Table of Young's modulus and mean nearest-neighbour distance for crystals that contain antimony

The Young's modulus and mean nearest-neighbour distance of 10 crystals that contain antimony follow. They were calculated with SevenNet 0.13.0, using SevenNet-0.

```
crystal                Young's modulus (GPa)  mean nearest-neighbour distance (Å)
Si3Sb4 (P6_3)                           22.0                                 2.63
PdSb3 (Im-3)                            34.6                                 2.70
Ga3In3Sb3As2P (Pm)                      42.9                                 2.56
GaInSbAs (I2_12_12_1)                   43.6                                 2.62
InCu2Sb (P-6m2)                         43.8                                 2.63
Al2Ga3Sb4As (Imm2)                      49.0                                 2.64
Ni3Si5Sb (P3m1)                         60.6                                 2.34
Al4B4Sb2As5P (P1)                       82.3                                 2.21
BiSbO4 (P2_1/c)                         83.8                                 2.01
Sn2Sb2O7 (Fd-3m)                       172.1                                 2.15
```

The mean nearest-neighbour distance is largest for PdSb3, 2.70 Å, and smallest for BiSbO4, 2.01 Å. As a rule, the Young's modulus is lower where the mean nearest-neighbour distance is larger. The rule is not strict. Not every pair fits. For Al2Ga3Sb4As the mean nearest-neighbour distance is 2.64 Å and the Young's modulus is 49.0 GPa. For Ga3In3Sb3As2P they are 2.56 Å and 42.9 GPa. The Young's modulus of Al2Ga3Sb4As is higher, although its mean nearest-neighbour distance is larger.